**Calculated mean nearest-neighbour distance, surface energy and work function of films that contain aluminium**

The table below lists the mean nearest-neighbour distance, surface energy and work function of 12 films that contain aluminium, all calculated with PBEsol in the unnamed code.

```
crystal         crystal structure    film  mean nearest-neighbour distance (Å)  surface energy (J/m²)  work function (eV)
AlAu2(001)                 I4/mmm   4.4 Å                               2.7356                    1.3                4.84
TiAl2(100)                   Cmmm   9.8 Å                               2.7255                    1.9                4.26
ThAlRh(10-10)               P-62m  12.3 Å                               2.7130                    1.7                2.99
LaAlSi2(11-20)              P-3m1   8.3 Å                               2.5913                    1.1                3.60
AlCu3Pt4(100)              I4/mmm   7.9 Å                               2.5630                    2.1                5.14
Al3Ru2(001)                I4/mmm  21.4 Å                               2.5229                    1.4                3.32
Al5CoRu4(110)              P4/mmm   8.3 Å                               2.5223                    2.5                4.82
Al2CuAg(11-20)              P-6m2   4.3 Å                               2.4918                    1.3                4.41
Al5Cu3Ru2(110)               C2/m  15.9 Å                               2.4832                    1.9                4.53
AlCu3(010)                 P2_1/m   8.1 Å                               2.4481                    1.7                4.46
Al3Fe4(101)                I4/mmm   8.7 Å                               2.4151                    2.4                4.25
Al3Fe2(001)                I4/mmm  14.2 Å                               2.4147                    1.3                3.27
```

Sorting the crystals by surface energy does not bring any clear order to the mean nearest-neighbour distance. The mean nearest-neighbour distance ranges from 2.4147 Å for Al3Fe2(001) up to 2.7356 Å for AlAu2(001).